This table records the calculated Young's modulus, longitudinal speed of sound, density and mean nearest-neighbour distance for 9 crystals that contain hafnium. All calculations were done with SevenNet-0 in SevenNet.

<table>
<tr><th>crystal</th><th>structure</th><th>Young's modulus (GPa)</th><th>longitudinal speed of sound (km/s)</th><th>density (g/cm³)</th><th>mean nearest-neighbour distance (Å)</th></tr>
<tr><td>HfPtBi</td><td>I4mm</td><td>62</td><td>2.959</td><td>13.958</td><td>2.90</td></tr>
<tr><td>Zr3HfMn8</td><td>P3m1</td><td>55</td><td>4.711</td><td>8.584</td><td>2.58</td></tr>
<tr><td>ZrHfN2</td><td>P4/mmm</td><td>264</td><td>6.241</td><td>10.301</td><td>2.29</td></tr>
<tr><td>ZrHf3N4</td><td>Cmmm</td><td>252</td><td>5.780</td><td>11.963</td><td>2.26</td></tr>
<tr><td>BaSr2Hf3O9</td><td>P4/mmm</td><td>242</td><td>6.210</td><td>7.622</td><td>2.24</td></tr>
<tr><td>HfTiN2</td><td>Pmmn</td><td>294</td><td>6.663</td><td>9.843</td><td>2.17</td></tr>
<tr><td>Hf3Ge3N8</td><td>R3</td><td>111</td><td>5.295</td><td>7.502</td><td>1.91</td></tr>
<tr><td>HfGeO4</td><td>P4/nbm</td><td>191</td><td>6.282</td><td>8.371</td><td>1.87</td></tr>
<tr><td>Zr2HfSi3O12</td><td>P2</td><td>63</td><td>4.747</td><td>3.570</td><td>1.73</td></tr>
</table>

Of the crystals in the table, HfTiN2 had the highest longitudinal speed of sound, at 6.663 km/s, and HfPtBi the lowest longitudinal speed of sound, at 2.959 km/s. Crystals with a higher Young's modulus mostly had a higher longitudinal speed of sound as well. Against this tendency, ZrHf3N4 had a higher Young's modulus than HfGeO4 (252 GPa against 191 GPa) but a longitudinal speed of sound that was lower (5.780 km/s against 6.282 km/s).